### Maximum atomic spin moment and degree of spin polarisation near the Fermi level of crystals that contain nickel

Using VASP 6.6.1 with LAK, we computed the maximum atomic spin moment and degree of spin polarisation near the Fermi level of 19 crystals that contain nickel, and the table reports the results. Prior to these calculations, the structures were relaxed with PBEsol.

| crystal | structure | max. spin moment of an atom (μB) | degree of spin polarisation (%) |
|---|---|---|---|
| LuScNiO4 | I4mm | 1.6 | 6.6 |
| CaCoNiAs2 | I-4m2 | 1.5 | 7.3 |
| VNiSiGe | Pmn2_1 | 1.0 | 34.4 |
| Al2CoNi | Pm | 1.3 | 34.5 |
| Fe4Ni5Pt | P2/m | 3.1 | 53.6 |
| Co3NiCu3Ag | P-6m2 | 2.0 | 54.8 |
| Co2NiIr | P3m1 | 2.0 | 56.4 |
| Co2NiCu2 | R3m | 1.9 | 56.5 |
| Co3Ni2Cu3 | Pmm2 | 2.0 | 56.5 |
| CoNi2Cu | P2/m | 2.0 | 59.3 |
| MnFe3NiPt | Pm | 3.4 | 60.7 |
| Co4NiGe | P-6m2 | 2.0 | 60.9 |
| MnCoNi6 | P4/mmm | 3.7 | 63.0 |
| Co3Ni2Pd3 | Pmm2 | 2.2 | 68.0 |
| FeNi3 | R-3m | 2.9 | 68.9 |
| Fe2CoNi | Pmmm | 2.9 | 69.6 |
| Fe2CoNi | R-3m | 2.9 | 71.6 |
| Co2NiCu | P4/mmm | 2.0 | 72.3 |
| DyFeNi4 | P-6m2 | 4.4 | 79.3 |

In general, the maximum atomic spin moment is larger where the degree of spin polarisation near the Fermi level is higher, with some exceptions. Co2NiCu runs against this trend. Its degree of spin polarisation near the Fermi level is higher than that of Fe4Ni5Pt (72.3 % against 53.6 %), yet its maximum atomic spin moment is smaller (2.0 μB against 3.1 μB).

Although the degree of spin polarisation near the Fermi level of MnFe3NiPt (60.7 %) is close to that of Co4NiGe (60.9 %), their maximum atomic spin moments differ clearly, at 3.4 μB and 2.0 μB. The maximum atomic spin moment ranges from 1.0 μB for VNiSiGe to 4.4 μB for DyFeNi4.